Survey of crystals of space group Amm2 with respect to estimated Vickers hardness and density

Calculations with SevenNet-l3i5 in SevenNet 0.13.0 were carried out for 6 crystals of space group Amm2. The table gives the resulting estimated Vickers hardness and density.

| crystal | estimated Vickers hardness (GPa) | density (g/cm³) |
|---|---|---|
| In4SbP3 | 3.80 | 4.8 |
| Al2In2As3P | 4.37 | 4.4 |
| Al4As3P | 4.95 | 3.3 |
| Al4SbP3 | 5.08 | 2.9 |
| Al4AsP3 | 5.81 | 2.7 |
| B4SbP3 | 14.10 | 4.1 |

At the two ends of the range in density are Al4AsP3, with 2.7 g/cm³, and In4SbP3, with 4.8 g/cm³. A higher density mostly goes together with a lower estimated Vickers hardness in this table. One departure from the trend concerns B4SbP3 and Al4SbP3. With a density of 4.1 g/cm³, B4SbP3 lies above Al4SbP3 at 2.9 g/cm³, but its estimated Vickers hardness, 14.10 GPa, is higher than that of Al4SbP3, 5.08 GPa.